## Crystals of space group R-3m: calculated mean nearest-neighbour distance and formation energy

Using UPET, we computed the mean nearest-neighbour distance and formation energy of 10 crystals of space group R-3m at the PET-OMat-S level. The results are listed in the table.

| crystal | mean nearest-neighbour distance (Å) | formation energy (eV/atom) |
|---|---|---|
| Ti3NbN4 | 2.1355 | -1.5718 |
| RbNbN2 | 2.3449 | -0.5649 |
| HfTiSi2 | 2.5833 | -0.4919 |
| Al3Ni2 | 2.4831 | -0.3475 |
| InAgSe2 | 2.8371 | -0.3385 |
| CoPd2RuSi8 | 2.3942 | -0.3119 |
| LiFe6Ge4 | 2.4644 | -0.1585 |
| TaCr4C5 | 2.0717 | 0.0204 |
| Mn2GaTlCo4 | 2.4362 | 0.0537 |
| CoNiTe2 | 2.6284 | 0.0628 |

Values of the mean nearest-neighbour distance span the interval between 2.0717 Å, found for TaCr4C5, and 2.8371 Å, found for InAgSe2. No systematic correlation between the mean nearest-neighbour distance and the formation energy is apparent in these data.